**Maximum gap near the Fermi level and maximum shift of a host atom across point defects in crystals that contain gold**

The maximum gap near the Fermi level and maximum shift of a host atom of 7 point defects in crystals that contain gold were calculated with r2SCAN in the unnamed plane-wave code and are gathered in the table that follows.

<table>
<tr><th>crystal</th><th>crystal structure</th><th>defect</th><th>max. gap near the Fermi level (eV)</th><th>max. shift of a host atom (Å)</th></tr>
<tr><td>Sc2Au2GeSn</td><td>P-4m2</td><td>Sc vacancy (site 1 of 2), cell of 23 atoms</td><td>0.4</td><td>0.106</td></tr>
<tr><td>InAu7O4</td><td>C2/m</td><td>Au vacancy (site 4 of 4), cell of 35 atoms</td><td>0.6</td><td>0.115</td></tr>
<tr><td>AgAuO</td><td>Cmme</td><td>Au-on-Ag antisite, cell of 24 atoms</td><td>0.8</td><td>0.141</td></tr>
<tr><td>Al2CuAuO4</td><td>P-6m2</td><td>O vacancy (next to 3 Al and 1 Cu), cell of 31 atoms</td><td>1.4</td><td>0.338</td></tr>
<tr><td>KAuS</td><td>Cmcm</td><td>Au interstitial, cell of 25 atoms</td><td>1.4</td><td>0.599</td></tr>
<tr><td>Au2SnS3</td><td>Cc</td><td>S vacancy (site 1 of 3), cell of 35 atoms</td><td>1.1</td><td>0.602</td></tr>
<tr><td>RbAuIBr2</td><td>P-1</td><td>Rb interstitial, cell of 31 atoms</td><td>1.3</td><td>1.930</td></tr>
</table>

As a rule, though with exceptions, a crystal whose maximum gap near the Fermi level is larger also has a larger maximum shift of a host atom. Among the crystals that break the pattern are the O vacancy in Al2CuAuO4 and the S vacancy in Au2SnS3, where a larger maximum gap near the Fermi level for the O vacancy in Al2CuAuO4 (1.4 eV against 1.1 eV) goes with a smaller maximum shift of a host atom (0.338 Å against 0.602 Å). Averaged over the 3 crystals that contain oxygen, the maximum shift of a host atom is 0.198 Å, against 0.809 Å for the rest.